**Computed effective electron mass and mean nearest-neighbour distance for a set of crystals that contain lead**

For 9 crystals that contain lead, the effective electron mass and mean nearest-neighbour distance were calculated with PBEsol in GPAW 26.7.0, and the table gathers the results.

| crystal | electron mass (mₑ) | mean nearest-neighbour distance (Å) |
|---|---|---|
| TlPbI3 (cubic perovskite) | 0.134 | 3.337 |
| MgPb2SeS2 (P3m1) | 0.253 | 2.811 |
| HgPbS2 (P3m1) | 0.197 | 2.612 |
| PbF2 (P4_12_12) | 0.719 | 2.311 |
| SnPbO3 (cubic perovskite) | 0.250 | 2.202 |
| BaZr2PbO6 (Cm) | 0.669 | 2.148 |
| SnPbBi2O6 (Pmm2) | 0.568 | 2.136 |
| TaPb2PO6 (Amm2) | 0.407 | 1.925 |
| WPbO4 (P2_13) | 3.004 | 1.869 |

- TlPbI3 has the smallest effective electron mass in the set, 0.134 mₑ, while that of WPbO4 is the largest, at 3.004 mₑ.
- A larger mean nearest-neighbour distance generally goes with a smaller effective electron mass here, although individual crystals may not follow it.
- One pair that goes against it is PbF2 and TaPb2PO6. Although PbF2 has the larger mean nearest-neighbour distance, 2.311 Å compared with 1.925 Å, its effective electron mass of 0.719 mₑ is larger than the 0.407 mₑ of TaPb2PO6.

Calculations of this kind do not show whether all of these crystals can be made. Some of them exist only on paper.